### Table of ionisation energy, minimum direct gap and electron affinity for films with (11-20) faces

For each of 20 films with (11-20) faces, the table gives the ionisation energy, minimum direct gap and electron affinity as calculated with r2SCAN in the unnamed code. Crystal structures were relaxed beforehand with PBE.

```
crystal             crystal structure              film  ionisation energy (eV)  minimum direct gap (eV)  electron affinity (eV)
Al4SiC2(11-20)                   R-3m             3.6 Å                    4.56                      1.4                   3.607
Ga2SbAs(11-20)                    R3m            10.6 Å                    4.90                      0.7                   4.184
GaIn4P5(11-20)                    R3m             6.2 Å                    5.48                      1.1                   4.547
CdHgS2(11-20)                    P3m1             4.2 Å                    6.15                      2.2                   3.999
GeSn(11-20)                      R-3m   8.8 Å, H-capped                    4.65                      0.5                   4.191
Ga2InSbAs2(11-20)                P3m1             8.6 Å                    5.06                      1.2                   3.882
Ga3InP4(11-20)                   P3m1             7.9 Å                    5.72                      2.2                   3.734
Ge3Sn(11-20)                      R3m  12.7 Å, H-capped                    4.51                      0.5                   4.046
CaTiTeO2(11-20)                  P3m1             3.7 Å                    4.95                      2.0                   3.073
Ge2Sn(11-20)                    P-3m1   6.4 Å, H-capped                    4.79                      1.3                   3.694
CdSnTe3(11-20)                    R3m             4.4 Å                    5.26                      1.4                   3.940
Bi(11-20)                        R-3m             6.9 Å                    4.61                      0.6                   4.302
AlBAs2(11-20)                     R3m             9.3 Å                    5.15                      1.1                   4.471
Cs4PBr(11-20)                    R-3m             6.2 Å                    1.65                      0.3                   1.327
Al2Ga2InSb5(11-20)                R3m             6.7 Å                    4.95                      0.6                   4.606
GaInBAs3(11-20)                  P3m1             3.9 Å                    5.55                      1.8                   3.747
In5As4N(11-20)                    R3m             8.5 Å                    5.27                      0.8                   4.472
Al2AsP(11-20)                     R3m             6.0 Å                    5.67                      0.6                   5.068
LiNbO3(11-20)                     R3c            10.4 Å                    6.99                      3.5                   3.445
MgTiO3(11-20)                     R-3             7.6 Å                    7.14                      3.2                   3.985
```

No crystal in the table exceeds LiNbO3(11-20) in minimum direct gap (3.5 eV), and none falls below Cs4PBr(11-20) (0.3 eV). The table shows a broad positive relation between minimum direct gap and ionisation energy: a larger minimum direct gap usually accompanies a higher ionisation energy. An exception is Al4SiC2(11-20): its minimum direct gap is larger than that of Al2AsP(11-20) (1.4 eV against 0.6 eV), yet its ionisation energy is lower (4.56 eV against 5.67 eV). Mean minimum direct gap: 2.9 eV for the 3 crystals that contain oxygen, 1.1 eV for the rest.